Crystals of space group P3m1: mean nearest-neighbour distances

The table lists the mean nearest-neighbour distances of 8 crystals of space group P3m1, as calculated with GFN1-xTB in tblite. No calculation is needed for the mean atomic mass, which is given by the formula.

| crystal | mean atomic mass (u) | mean nearest-neighbour distance (Å) |
|---|---|---|
| W4Se7S | 110.0 | 2.50 |
| Ga5InAs6 | 76.1 | 2.49 |
| AlInAs2 | 72.9 | 2.48 |
| Ga2InBP4 | 48.6 | 2.29 |
| Si5Ge5C2 | 44.0 | 2.21 |
| B2AsP | 31.9 | 2.00 |
| AlB5P2N4 | 16.6 | 1.67 |
| AlB5PN5 | 15.2 | 1.63 |

The largest mean nearest-neighbour distance in the table is found for W4Se7S (2.50 Å), the smallest for AlB5PN5 (1.63 Å). The order by mean atomic mass and the order by mean nearest-neighbour distance are identical for all crystals in the table.